Calculations with PET-MAD-S 1.6 in UPET 0.3.1 gave the lattice parameter b and density shown here. The table contains 8 crystals of space group Pmmm that contain nitrogen.

| crystal | b (Å) | density (g/cm³) |
|---|---|---|
| Sc2AlInN4 | 4.463 | 5.5 |
| YInB2N4 | 4.466 | 5.4 |
| YSc5N6 | 4.568 | 4.6 |
| YGa3N4 | 4.569 | 6.8 |
| YGa2InN4 | 4.606 | 7.1 |
| Zr2CN | 4.652 | 6.8 |
| Y3ScIn2N6 | 4.756 | 6.4 |
| AlIn3AsN3 | 4.927 | 7.1 |

The lattice parameter b mostly rises with the density. Crystals with a higher density usually show a larger lattice parameter b. Sc2AlInN4 and YSc5N6 form an exception. The density of Sc2AlInN4 is 5.5 g/cm³, against 4.6 g/cm³ for YSc5N6. The lattice parameter b of Sc2AlInN4 is 4.463 Å, which is smaller than the 4.568 Å of YSc5N6.